**Calculated degree of spin polarisation near the Fermi level and formation energy of crystals of space group Pm-3m**

The table below lists the degree of spin polarisation near the Fermi level and formation energy of 10 crystals of space group Pm-3m. All values were calculated with PBE in Quantum ESPRESSO.

```
crystal  degree of spin polarisation (%)  formation energy (eV/atom)
MnIr3N                                 6                      0.4881
Hf3CrN4                               15                     -1.4273
Mn3ZnN                                22                     -0.2226
Mn3GaP                                24                      0.1862
HgRu3C                                25                      0.3777
VCo3N                                 38                      0.0417
AlFe3B                                70                     -0.1376
Co4N                                  81                      0.0938
TiIn3N4                               88                      0.0273
VAl3N                                 93                      0.0430
```

The formation energy ranged from -1.4273 eV/atom for Hf3CrN4 to 0.4881 eV/atom for MnIr3N. Within this set of crystals, the formation energy and the degree of spin polarisation near the Fermi level showed no clear connection.